This table gives mean nearest-neighbour distance and lattice parameter c for 8 crystals of space group P-62m that contain platinum. They were computed in GPAW at the PBEsol level.

```
crystal      mean nearest-neighbour distance (Å)  c (Å)
PtRu2                                      2.671  4.339
YMgPt                                      2.820  4.057
YAlPt                                      2.753  4.023
YInPt                                      2.846  3.804
Ti3Pt3Si2Ge                                2.497  3.789
PdPtSi                                     2.440  3.601
Pt6SiGe2                                   2.480  3.549
Pt6Si2Ge                                   2.439  3.491
```

The lattice parameter c is largest for PtRu2 (4.339 Å) and smallest for Pt6Si2Ge (3.491 Å). Across the table, the lattice parameter c tends to be larger in crystals whose mean nearest-neighbour distance is larger. Compare YInPt and PtRu2: the mean nearest-neighbour distance is 2.846 Å for YInPt and 2.671 Å for PtRu2, while the lattice parameter c is 3.804 Å and 4.339 Å. So the crystal with the larger mean nearest-neighbour distance here has the smaller lattice parameter c. The 4 crystals that contain silicon have a mean lattice parameter c of 3.607 Å, the others one of 4.056 Å.